Listed here are 10 carbon interstitials together with their density of states near the Fermi level, defect formation energy and maximum shift of a host atom, which were obtained from r2SCAN calculations in the unnamed code.

```
crystal   crystal structure                            defect  DOS within 0.4 eV of the Fermi level (states/eV per atom)  defect formation energy (eV)  max. shift of a host atom (Å)
HfTaNbC3               I4mm  C interstitial, cell of 31 atoms                                                      0.267                         4.490                          0.355
Tl2Au                I4/mcm  C interstitial, cell of 25 atoms                                                      0.394                         3.600                          0.508
WP2                    C2/m  C interstitial, cell of 37 atoms                                                      0.272                         3.476                          0.689
MgAl3B8                Pmmm  C interstitial, cell of 49 atoms                                                      0.093                         3.416                          0.634
Si5C3                  P3m1  C interstitial, cell of 33 atoms                                                      0.129                         2.009                          0.993
AlNi                   R-3m  C interstitial, cell of 33 atoms                                                      0.438                         1.604                          0.105
BaPtSi3                I4mm  C interstitial, cell of 26 atoms                                                      0.313                         1.280                          0.458
HfNbW2C3                R3m  C interstitial, cell of 29 atoms                                                      0.318                        −0.208                          0.148
Zr3C2                  R-3c  C interstitial, cell of 31 atoms                                                      0.476                        −1.833                          0.140
Ta5Si3             P6_3/mcm  C interstitial, cell of 33 atoms                                                      0.424                        −3.076                          0.067
```

Moving to entries with a higher density of states near the Fermi level, one usually finds that the maximum shift of a host atom is smaller. An exception is the C interstitial in Tl2Au: its density of states near the Fermi level (0.394 states/eV per atom) is higher than that of the C interstitial in HfTaNbC3 (0.267 states/eV per atom), yet its maximum shift of a host atom, 0.508 Å, is larger than that of the C interstitial in HfTaNbC3 (0.355 Å). Another exception concerns the C interstitial in Zr3C2 and the C interstitial in Ta5Si3: the C interstitial in Zr3C2 has the higher density of states near the Fermi level of the two (0.476 states/eV per atom versus 0.424 states/eV per atom), yet its maximum shift of a host atom (0.140 Å) is larger than that of the C interstitial in Ta5Si3 (0.067 Å). Across the table, the maximum shift of a host atom ranges from 0.067 Å for the C interstitial in Ta5Si3 to 0.993 Å for the C interstitial in Si5C3.

Only neutral defects are considered here, and the atoms involved are exchanged with the pure elements.